# Calculated formation energy, band gap, density and mean nearest-neighbour distance for crystals of space group Pm that contain oxygen

This section reports calculated formation energy, band gap, density and mean nearest-neighbour distance for 11 crystals of space group Pm that contain oxygen. All values come from LDA calculations carried out in SIESTA.

| crystal | formation energy (eV/atom) | band gap (eV) | density (g/cm³) | mean nearest-neighbour distance (Å) |
|---|---|---|---|---|
| Hf2NbWO8 | -3.225 | 0.0 | 9.021 | 2.00 |
| HfTiNbWO8 | -3.155 | 0.0 | 7.823 | 1.97 |
| Ti2NbWO8 | -3.094 | 0.0 | 6.503 | 1.94 |
| Zr3Si4SnS2O14 | -2.877 | 1.5 | 4.535 | 1.74 |
| ZrNb2Pb3O9 | -2.536 | 0.0 | 8.653 | 2.14 |
| ZrSi4Sn3S2O14 | -2.310 | 0.9 | 4.755 | 1.74 |
| TaV2BiO10 | -2.275 | 0.0 | 5.813 | 1.82 |
| Mg2ZnCdO4 | -2.202 | 1.5 | 4.796 | 1.98 |
| Mg2Zn4Ga3InO12 | -2.166 | 1.1 | 5.517 | 1.94 |
| K8SiSn3O12 | -2.068 | 2.4 | 3.907 | 2.13 |
| Mg2ZnCdS2O2 | -1.617 | 1.2 | 4.060 | 2.08 |

Taken as a whole, the table suggests that a lower density usually accompanies a larger band gap. One departure from the trend involves Mg2ZnCdO4 and Mg2ZnCdS2O2. The band gap is 1.5 eV for Mg2ZnCdO4 and 1.2 eV for Mg2ZnCdS2O2, whereas the density is 4.796 g/cm³ and 4.060 g/cm³ respectively, so the density of Mg2ZnCdO4 is higher despite its larger band gap.

Of the crystals listed, Hf2NbWO8 has the highest density, at 9.021 g/cm³, and K8SiSn3O12 the lowest density, at 3.907 g/cm³. Averaged over the 4 crystals that contain niobium, the density is 8.000 g/cm³. For the remaining crystals the average is 4.769 g/cm³.